### Band gaps for crystals that contain tantalum

The following values are calculated, not measured: band gaps for 16 crystals that contain tantalum, obtained with HSEsol in VASP. The geometries used here come from an earlier relaxation with r2SCAN. Note that the mean atomic mass column comes from the chemical formula, not from the calculations.

| crystal | band gap (eV) | mean atomic mass (u) |
|---|---|---|
| YScTaNbO8 (P2) | 5.2 | 44.64 |
| ScTaO4 (C2/m) | 5.1 | 48.32 |
| YTaNbAlO8 (P2) | 4.9 | 43.14 |
| Ta2O5 (C2/c) | 4.6 | 63.13 |
| YTaO4 (Cmmm) | 4.2 | 55.64 |
| Ta2O5 (Cmmm) | 3.5 | 63.13 |
| KTaO3 (cubic perovskite) | 3.4 | 53.61 |
| TaAgO3 (R-3c) | 3.3 | 67.36 |
| TaNbSb2O10 (Pm) | 3.0 | 48.38 |
| TaPbNO2 (P4/mmm) | 1.1 | 86.83 |
| TaTe4 (P4/mcc) | 0.0 | 138.27 |
| TaSi2 (I4/mmm) | 0.0 | 79.04 |
| TaNb3P4 (C2) | 0.0 | 72.95 |
| TaNb3P4 (Cm) | 0.0 | 72.95 |
| TaRuPb2O6 (P4/mmm) | 0.0 | 79.24 |
| TaWSi4 (P4/mmm) | 0.0 | 79.52 |

On the whole, the mean atomic mass runs against the band gap: where the band gap is larger, the mean atomic mass is usually lower. An exception is Ta2O5 (C2/c): its band gap (4.6 eV) is larger than that of TaNbSb2O10 (3.0 eV), yet its mean atomic mass (63.13 u) is higher than that of TaNbSb2O10 (48.38 u). For the 11 crystals that contain oxygen, the band gap averages 3.5 eV. The remaining crystals average 0.0 eV.